For 9 crystals of space group F222 that contain germanium, the lattice parameter c and lattice parameter b were calculated with PBE in SIESTA, and the results are collected in the table. Unlike the other columns, the mean atomic mass is not calculated but taken from the formula of each crystal.

```
crystal	c (Å)	b (Å)	mean atomic mass (u)
ZrSiGe	9.143	8.8587	64
HfSiGe	9.078	8.7968	93
TiTaGe4	8.909	8.7353	87
NbMoSi2Ge2	8.802	8.5967	65
TiTaSi2Ge2	8.755	8.5502	72
TiSiGe	8.735	8.4733	50
TiMoSi2Ge2	8.694	8.5107	58
VMoSi2Ge2	8.630	8.4504	58
VSiGe	8.597	8.2771	51
```

On the whole, the lattice parameter c and the lattice parameter b rise together: where the lattice parameter c is larger, the lattice parameter b is mostly larger too. TiSiGe and TiMoSi2Ge2 go against this tendency. The lattice parameter c of TiSiGe is larger (8.735 Å against 8.694 Å), while its lattice parameter b is smaller: 8.4733 Å against 8.5107 Å. The lattice parameter c ranges from 8.597 Å for VSiGe to 9.143 Å for ZrSiGe. Along TiSiGe 8.735 Å, ZrSiGe 9.143 Å, HfSiGe 9.078 Å, one element changes down a single group, and the lattice parameter c goes up and down rather than in one direction.